### Computed effective hole mass, effective electron mass and band gap for crystals that contain lanthanum

This table gives calculated values, not measured ones: the effective hole mass, effective electron mass and band gap of 9 crystals that contain lanthanum, obtained with PBE in SIESTA. All calculations use structures relaxed beforehand with r2SCAN. The calculations do not produce the mean atomic mass. It comes directly from the chemical formula.

```
crystal                    mean atomic mass (u)  hole mass (mₑ)  electron mass (mₑ)  band gap (eV)
KLaHf2O6 (Amm2)                              63           1.348               0.625           3.49
LaYO3 (P3m1)                                 55           1.112               1.019           4.00
La3AlO6 (Cm)                                 54           2.304               0.695           3.06
La4LuSc3O12 (P-1)                            53           1.074               1.387           3.81
LaNbO4 (Cmmm)                                49           1.296               0.730           1.91
LaScO3 (cubic perovskite)                    46           0.739               0.753           2.83
La2Ag2Si3O10 (I4/mmm)                        43           1.957               0.570           0.96
La2ScAl3O9 (P-3m1)                           37           0.790               0.832           2.11
Na2La2Si3O10 (I4/mmm)                        33           1.287               0.432           2.51
```

Of all entries, LaYO3 reaches the largest band gap (4.00 eV), while La2Ag2Si3O10 shows the smallest (0.96 eV). Crystals with a higher mean atomic mass mostly have a larger band gap as well. LaNbO4 departs from this tendency: its mean atomic mass is higher than that of Na2La2Si3O10 (49 u against 33 u), yet its band gap is smaller (1.91 eV against 2.51 eV).